For 12 point defects in crystals that contain oxygen, the maximum atomic spin moment and maximum gap near the Fermi level were calculated with PBE in Quantum ESPRESSO and are given in the table. Relaxation of the crystal structures had been carried out with PBEsol in advance.

| crystal | crystal structure | defect | max. spin moment of an atom (μB) | max. gap near the Fermi level (eV) |
|---|---|---|---|---|
| Al2O3 | R-3c | Zr-doped, cell of 40 atoms | 0.371 | 5.474 |
| ZrTiO4 | Pmc2_1 | Ti vacancy, cell of 23 atoms | 0.828 | 2.220 |
| Li2TaSbO6 | R3 | Sb vacancy, cell of 39 atoms | 0.811 | 1.972 |
| Zr3HfO8 | Pmm2 | Nb-doped, cell of 24 atoms | 0.445 | 3.376 |
| Si3GeO8 | P-4 | B-doped, cell of 24 atoms | 0.146 | 4.859 |
| LiBO2 | P2_1/c | B vacancy, cell of 31 atoms | 0.637 | 4.349 |
| MgSO4 | Pnma | 6.25% N | 0.435 | 4.393 |
| LaYNb2O8 | C2 | La-on-Nb antisite (site 2 of 2), cell of 24 atoms | 0.446 | 2.710 |
| LiTaO3 | R3c | Zr-doped, cell of 40 atoms | 0.083 | 3.755 |
| AlPO4 | I-4 | Ge-doped, cell of 30 atoms | 0.152 | 5.291 |
| AlGaO3 | R-3 | 16.7% N | 0.565 | 2.486 |
| Al2GaInO6 | R3 | Ga vacancy, cell of 39 atoms | 0.377 | 2.940 |

Among the crystals listed, the maximum atomic spin moment is largest for the Ti vacancy in ZrTiO4 at 0.828 μB and smallest for Zr-doped LiTaO3 at 0.083 μB. A tendency is seen for the maximum atomic spin moment to be smaller in crystals whose maximum gap near the Fermi level is larger.

Zr-doped Al2O3 does not follow this tendency. Compared with Zr-doped LiTaO3, it has the larger maximum gap near the Fermi level (5.474 eV against 3.755 eV), but the larger maximum atomic spin moment (0.371 μB against 0.083 μB). In addition, the B vacancy in LiBO2 deviates from the tendency when compared with the Ga vacancy in Al2GaInO6. Its maximum gap near the Fermi level is larger (4.349 eV compared with 2.940 eV), whereas its maximum atomic spin moment is larger than that of the Ga vacancy in Al2GaInO6 (0.637 μB compared with 0.377 μB).